UPET 0.3.1 calculations with PET-OMAD-S supplied the c-axis thermal expansion coefficient at 300 K and Debye temperature of the 9 crystals that contain germanium tabulated below.

```
crystal	c-axis thermal expansion coefficient at 300 K (×10⁻⁶/K)	elastic Debye temperature (K)
Mg2SiGeO6 (R3)	7	779.5
CaGeBH (P3m1)	-22	608.4
WSiGe (I4mm)	8	503.4
CdGeN2 (R-3m)	1	450.6
SiGe3 (P-4m2)	10	357.6
CaGe2 (R-3m)	18	341.7
CaGe2 (CdI2 type)	7	286.6
SrGe2 (CdI2 type)	-42	254.4
BaGe2 (CdI2 type)	9	242.8
```

- The Debye temperature ranges from 242.8 K for BaGe2 to 779.5 K for Mg2SiGeO6.
- No clear relation between c-axis thermal expansion coefficient at 300 K and Debye temperature appears in this table.
- With each step down the group, the Debye temperature decreases: CaGe2 (CdI2 type) 286.6 K, SrGe2 254.4 K, BaGe2 242.8 K.
- Split by whether they contain silicon, the crystals give mean Debye temperatures of 546.8 K for the 3 that do and 364.1 K for the others.